## Calculated densities of states near the Fermi level of crystals with the rutile structure

Below we give the densities of states near the Fermi level for 7 crystals with the rutile structure, as calculated with rSCAN in VASP 6.6.1. All calculations use structures that we first relax with r2SCAN. We derive the mean atomic mass from each formula, independently of the calculations.

```
crystal	mean atomic mass (u)	DOS within 0.2 eV of the Fermi level (states/eV per atom)
Zr2N	65	0.436
Hf2N	124	0.386
IrO2	75	0.492
TiH2	17	0.301
Ru2N	72	0.854
RuO2	44	0.523
Ti2N	37	0.463
```

With 0.854 states/eV per atom, Ru2N reaches the highest density of states near the Fermi level of the set. TiH2 marks the other end with 0.301 states/eV per atom. The mean atomic mass and the density of states near the Fermi level show no clear relation in this table.